**A survey of minimum direct gap, Poisson's ratio, Young's modulus and longitudinal speed of sound in crystals that contain aluminium**

The table below lists the minimum direct gap, Poisson's ratio, Young's modulus and longitudinal speed of sound of 13 crystals that contain aluminium, all calculated with PBEsol in VASP.

```
crystal               minimum direct gap (eV)  Poisson's ratio  Young's modulus (GPa)  longitudinal speed of sound (km/s)
Al2SeS2 (Imm2)                            1.1             0.24                  51.35                               4.548
Sc2AlInN4 (P2/m)                          1.4             0.25                 323.16                               8.378
Al2GaSb2P (Cm)                            0.8             0.27                  86.86                               5.024
AlGa2InSb4 (Pm)                           0.2             0.27                  69.46                               4.043
Al4GaSb5 (R3m)                            0.6             0.27                  74.21                               4.547
Al5SbAs4 (I-4m2)                          1.1             0.27                  93.03                               5.518
AlGaIn2Sb4 (I-4)                          0.2             0.28                  63.99                               3.900
Al2Se3 (R-3c)                             1.4             0.28                 106.52                               5.360
Y2AlInN4 (P2/m)                           1.5             0.29                 233.01                               6.954
AlNO4 (P2_1)                              5.6             0.29                  59.81                               5.503
CdAl2O4 (Imma)                            2.1             0.31                 218.33                               7.652
ScAl2In3N6 (P31m)                         1.3             0.32                 170.10                               6.695
KAlSi (half-Heusler)                      0.3             0.32                  40.30                               5.245
```

Crystals with a higher longitudinal speed of sound mostly show a larger minimum direct gap too, even if a few do not follow this pattern. A counterexample is provided by Sc2AlInN4 and AlNO4. With a longitudinal speed of sound of 8.378 km/s, Sc2AlInN4 lies above AlNO4 at 5.503 km/s, but its minimum direct gap, at 1.4 eV, is smaller than the 5.6 eV found for AlNO4.